For 6 boron-doped crystals, the substitution energy and maximum gap near the Fermi level were calculated with PBEsol using CP2K. The results are tabulated below.

```
crystal,crystal structure,defect,substitution energy (eV),max. gap near the Fermi level (eV)
GeC3O8,C2,"B-doped, cell of 24 atoms",-2.68,4.1
Si7Ge,P-4m2,"B-doped, −3% biaxial strain in the (001) plane, cell of 32 atoms",0.40,0.3
Si3Ge2,Imm2,"B-doped, cell of 30 atoms",0.58,0.2
ZnSnP2,I-42d,"B-doped, cell of 40 atoms",0.92,0.9
SiC,R3m,"B-doped, cell of 40 atoms",2.06,1.4
ZnCdSeS,R3m,"B-doped, cell of 32 atoms",2.96,0.5
```

Comparing the maximum gap near the Fermi level with the substitution energy gave no clear pattern for this set. At the top of the range for substitution energy stood B-doped ZnCdSeS with 2.96 eV, and at the bottom stood B-doped GeC3O8 with -2.68 eV. The mean substitution energy was -0.57 eV among the 3 crystals that contain germanium and 1.98 eV among the rest. Each defect was neutral, and its energy referred to exchange of atoms with the pure elements.